Each of the 6 crystals that contain barium below was calculated with PBEsol in VASP 6.6.1, and the table gives the resulting band gap, formation energy, density and volume per atom.

```json
[
  {"crystal": "BaSrFe4P4 (Cmmm)", "band gap (eV)": 0.00, "formation energy (eV/atom)": -0.91, "density (g/cm³)": 5.717, "volume per atom (Å³)": 16.62},
  {"crystal": "BaCuSnO4 (I4mm)", "band gap (eV)": 0.00, "formation energy (eV/atom)": -1.48, "density (g/cm³)": 6.707, "volume per atom (Å³)": 13.57},
  {"crystal": "Ba3LaSi8 (Cmmm)", "band gap (eV)": 0.00, "formation energy (eV/atom)": -0.44, "density (g/cm³)": 4.558, "volume per atom (Å³)": 23.55},
  {"crystal": "BaCa2Sn3O9 (P4/mmm)", "band gap (eV)": 1.30, "formation energy (eV/atom)": -2.24, "density (g/cm³)": 5.950, "volume per atom (Å³)": 13.35},
  {"crystal": "BaNi2P2O8 (R-3)", "band gap (eV)": 1.53, "formation energy (eV/atom)": -2.09, "density (g/cm³)": 4.842, "volume per atom (Å³)": 11.73},
  {"crystal": "Ba3PdO4 (I4/mmm)", "band gap (eV)": 2.10, "formation energy (eV/atom)": -2.17, "density (g/cm³)": 6.886, "volume per atom (Å³)": 17.55}
]
```

On the whole, the formation energy falls as the band gap rises: where the band gap is larger, the formation energy tends to be lower. This does not hold for BaNi2P2O8 against BaCa2Sn3O9. With 1.53 eV its band gap is larger than the 1.30 eV of BaCa2Sn3O9, but its formation energy is higher: -2.09 eV/atom compared with -2.24 eV/atom.